## Calculated formation energy, volume per atom and band gap for crystals that contain magnesium

The table lists the formation energy, volume per atom and band gap of 8 crystals that contain magnesium, calculated with SCAN in VASP.

```
crystal  structure  formation energy (eV/atom)  volume per atom (Å³)  band gap (eV)
MgZn3O4       Amm2                      -1.954                 12.27           1.71
Mg2PCl        P3m1                      -1.259                 21.40           2.35
Mg2PBr        P3m1                      -1.152                 22.77           2.51
Mg2PI         P3m1                      -0.965                 25.08           2.54
MgGeAs2       P3m1                      -0.199                 25.10           0.00
Mg3SbAs       Cmme                      -0.426                 25.81           0.00
MgSnAs2       P3m1                      -0.299                 27.67           0.00
Mg3Sb2       Pn-3m                      -0.295                 28.87           0.70
```

At -0.199 eV/atom, the formation energy of MgGeAs2 is the highest in the set. MgZn3O4 has the lowest, -1.954 eV/atom. The formation energy and the volume per atom mostly increase together across the table. The trend fails for MgGeAs2 against MgSnAs2: MgGeAs2 leads in formation energy (-0.199 eV/atom against -0.299 eV/atom), but its volume per atom is smaller (25.10 Å³ against 27.67 Å³). Moving one element down its group, the formation energy rises at each step: Mg2PCl -1.259 eV/atom, Mg2PBr -1.152 eV/atom, Mg2PI -0.965 eV/atom. Crystals that contain arsenic, 3 in all, average -0.308 eV/atom in formation energy, against -1.125 eV/atom for the remainder.